The basal-plane product of resistivity and mean free path, Drude plasma energy and Fermi velocity shown below were not measured but calculated, with PBEsol in VASP, for 8 crystals that contain nickel.

```json
[
  {"crystal": "NiCu2Ru", "structure": "I4/mmm", "basal-plane product of resistivity and mean free path (×10⁻¹⁶ Ω m²)": 10.47, "Drude plasma energy (eV)": 3.43, "mean Fermi velocity (×10⁵ m/s)": 1.85},
  {"crystal": "Al2CoNi", "structure": "R3m", "basal-plane product of resistivity and mean free path (×10⁻¹⁶ Ω m²)": 8.12, "Drude plasma energy (eV)": 4.87, "mean Fermi velocity (×10⁵ m/s)": 2.32},
  {"crystal": "CoNi2Cu", "structure": "I-4m2", "basal-plane product of resistivity and mean free path (×10⁻¹⁶ Ω m²)": 6.08, "Drude plasma energy (eV)": 5.84, "mean Fermi velocity (×10⁵ m/s)": 2.53},
  {"crystal": "Co2NiIr", "structure": "P-6m2", "basal-plane product of resistivity and mean free path (×10⁻¹⁶ Ω m²)": 6.09, "Drude plasma energy (eV)": 5.56, "mean Fermi velocity (×10⁵ m/s)": 2.63},
  {"crystal": "NiPd", "structure": "P4/nmm", "basal-plane product of resistivity and mean free path (×10⁻¹⁶ Ω m²)": 5.77, "Drude plasma energy (eV)": 6.00, "mean Fermi velocity (×10⁵ m/s)": 2.67},
  {"crystal": "NiRh2", "structure": "P-3m1", "basal-plane product of resistivity and mean free path (×10⁻¹⁶ Ω m²)": 3.99, "Drude plasma energy (eV)": 7.73, "mean Fermi velocity (×10⁵ m/s)": 3.41},
  {"crystal": "InNi2Cu", "structure": "P4/mmm", "basal-plane product of resistivity and mean free path (×10⁻¹⁶ Ω m²)": 19.69, "Drude plasma energy (eV)": 4.47, "mean Fermi velocity (×10⁵ m/s)": 4.36},
  {"crystal": "AlNi2Cu", "structure": "P4/mmm", "basal-plane product of resistivity and mean free path (×10⁻¹⁶ Ω m²)": 22.79, "Drude plasma energy (eV)": 3.99, "mean Fermi velocity (×10⁵ m/s)": 4.63}
]
```

Sorting the table by basal-plane product of resistivity and mean free path leaves the values of Fermi velocity in no recognisable order, so the two appear unrelated in this set. Of all the crystals listed, AlNi2Cu has the highest Fermi velocity (4.63 ×10⁵ m/s) and NiCu2Ru the lowest (1.85 ×10⁵ m/s). Among the crystals listed, 3 contain cobalt. Their Fermi velocity averages 2.49 ×10⁵ m/s, compared with 3.38 ×10⁵ m/s for the others.